Calculated quantities: work function and mean nearest-neighbour distance. Set: 11 films that contain aluminium. Method: PBEsol. Program: GPAW 26.7.0.

| crystal | crystal structure | film | work function (eV) | mean nearest-neighbour distance (Å) |
|---|---|---|---|---|
| ScAl(110) | CsCl type | 21.3 Å | 3.7 | 2.889 |
| ZnAl2(001) | Immm | 4.2 Å | 4.3 | 2.776 |
| Ta2AlGa4Tl(100) | – | 8 Å, Tl at the surface | 4.4 | 2.721 |
| Al2Cu(001) | Immm | 12.4 Å | 4.0 | 2.657 |
| Al3Co(111) | Cu3Au type | 10.9 Å | 4.3 | 2.563 |
| V2ZnAl(110) | P4/mmm | 9.1 Å | 4.2 | 2.554 |
| AlCu(11-20) | R-3m | 4.1 Å | 4.6 | 2.548 |
| Al2CuAu(100) | P2_1/m | 6.2 Å | 4.4 | 2.497 |
| Al3CoNi2(110) | P4/mmm | 4.0 Å | 4.8 | 2.461 |
| Al2Cu3(001) | – | 10 Å, Al at the surface | 4.5 | 2.453 |
| AlCo2Cu2(110) | Imm2 | 4.1 Å | 4.8 | 2.398 |

In general, where the mean nearest-neighbour distance is larger, the work function is smaller. Compare Ta2AlGa4Tl(100) (mean nearest-neighbour distance 2.721 Å, work function 4.4 eV) with V2ZnAl(110) (mean nearest-neighbour distance 2.554 Å, work function 4.2 eV). Here the crystal with the larger mean nearest-neighbour distance has the larger work function. Of all entries, ScAl(110) has the largest mean nearest-neighbour distance, 2.889 Å, and AlCo2Cu2(110) the smallest, 2.398 Å.